## Overview of the volume per atom, density of states near the Fermi level and density of crystals that contain hafnium

The following table contains calculated volume per atom, density of states near the Fermi level and density for 13 crystals that contain hafnium. The calculations were done with mBEEF in VASP. Note on the mean atomic mass: it follows from the formula and does not depend on the calculations.

\begin{tabular}{lrrrrr}
\hline
crystal & structure & volume per atom (Å³) & DOS within 0.2 eV of the Fermi level (states/eV per atom) & mean atomic mass (u) & density (g/cm³) \\
\hline
HfTi5Si4 & P4/m & 15.41 & 0.76 & 53.0 & 5.71 \\
HfTi2NiSi4 & Pm & 14.87 & 0.53 & 55.7 & 6.22 \\
ZrHfTiN3 & P3m1 & 10.94 & 0.34 & 59.9 & 9.10 \\
ZrHfRuN3 & P3m1 & 10.87 & 0.32 & 68.8 & 10.51 \\
HfTi5Ga4 & P4/m & 16.69 & 1.05 & 69.7 & 6.93 \\
Hf3TiN4 & P4/mmm & 10.93 & 0.34 & 79.9 & 12.14 \\
HfNbWC3 & P3m1 & 11.05 & 0.33 & 81.9 & 12.30 \\
HfTiSi & P-62m & 16.78 & 0.52 & 84.8 & 8.39 \\
ZrHf3N4 & P4/mmm & 11.45 & 0.29 & 85.3 & 12.38 \\
ZrHf2WN4 & P3m1 & 11.08 & 0.32 & 86.0 & 12.89 \\
HfTi5Sn4 & P4/m & 19.51 & 0.86 & 89.3 & 7.60 \\
Hf3TaN4 & P4/mmm & 11.07 & 0.28 & 96.6 & 14.49 \\
Hf2C & R-3m & 15.93 & 0.56 & 123.0 & 12.82 \\
\hline
\end{tabular}

Crystals with a higher density of states near the Fermi level tend to have a larger volume per atom as well, although the trend is not without exceptions. The tendency does not hold for Hf3TiN4 and ZrHf3N4. The density of states near the Fermi level of Hf3TiN4 is higher (0.34 states/eV per atom, against 0.29 states/eV per atom for ZrHf3N4). Its volume per atom is smaller (10.93 Å³, against 11.45 Å³). Of the crystals in the table, HfTi5Sn4 has the largest volume per atom (19.51 Å³) and ZrHfRuN3 the smallest (10.87 Å³).